For 12 crystals of space group P-3m1, we calculated the band gaps with LDA, running GPAW. Here is what came out. The crystal structures were relaxed beforehand with r2SCAN. The mean atomic mass needs no calculation, since the formula fixes it.

```
crystal     mean atomic mass (u)  band gap (eV)
LaScAl2O6                  33.38            3.4
ScAl2GaO6                  26.46            3.4
BaHfSb2O8                  57.28            2.4
LaAl2BiO6                  49.78            2.1
Sr2CaTe3                   99.69            1.6
SrCa2Sb2                   82.26            1.2
Hf2SN2                     83.41            0.7
NaLi2LaBi2                 98.96            0.3
TaWN2                      98.20            0.0
Ta4V6SiGe                  94.18            0.0
ZrHf2C3                    80.71            0.0
Hf2TeN2                   102.52            0.0
```

- As a rough rule here, the larger the band gap, the lower the mean atomic mass.
- The trend does not hold for Sr2CaTe3 compared with ZrHf2C3. With 1.6 eV against 0.0 eV, Sr2CaTe3 has the larger band gap, but its mean atomic mass of 99.69 u is higher than that of ZrHf2C3, which is 80.71 u.
- Splitting the table, we find a mean band gap of 2.8 eV for the 4 crystals that contain oxygen and 0.5 eV for the others.

Band gaps from LDA usually fall short of the measured values.